Calculated formation energy, degree of spin polarisation near the Fermi level and density of states near the Fermi level of crystals of three elements

For 11 crystals of three elements, formation energy, degree of spin polarisation near the Fermi level and density of states near the Fermi level were calculated with PBE in GPAW and are tabulated below. Only the mean atomic mass is not a calculated quantity, as it is set by the formula.

```
crystal,structure,formation energy (eV/atom),degree of spin polarisation (%),DOS within 0.2 eV of the Fermi level (states/eV per atom),mean atomic mass (u)
TaCoW,P3m1,0.28,15,1.16,141.24
Co2NiAg,P4mm,0.19,66,1.03,71.11
MnFe2Co2,C2/m,0.03,15,0.90,56.90
Mn3Zn2In,P4/mmm,0.13,49,0.70,68.40
Ga2FeAg,Amm2,0.09,53,0.57,75.79
NbVO4,Cmmm,-2.47,84,0.56,34.64
MnCrTe2,P4/mmm,0.01,22,0.51,90.53
CrSnS4,Cmmm,-0.29,70,0.49,49.82
ZnCo2As,Heusler,-0.01,25,0.48,64.54
NbMnGe4,C2/m,-0.10,10,0.46,73.06
TiCrS4,Cmmm,-0.82,73,0.41,38.02
```

The highest degree of spin polarisation near the Fermi level belongs to NbVO4 (84 %), the lowest to NbMnGe4 (10 %). Where the degree of spin polarisation near the Fermi level is higher, the mean atomic mass is usually lower. An exception: Ga2FeAg has the higher degree of spin polarisation near the Fermi level (53 % against 15 % for MnFe2Co2) but a higher mean atomic mass (75.79 u against 56.90 u). The 4 crystals that contain manganese have a mean degree of spin polarisation near the Fermi level of 24 %, the others one of 55 %.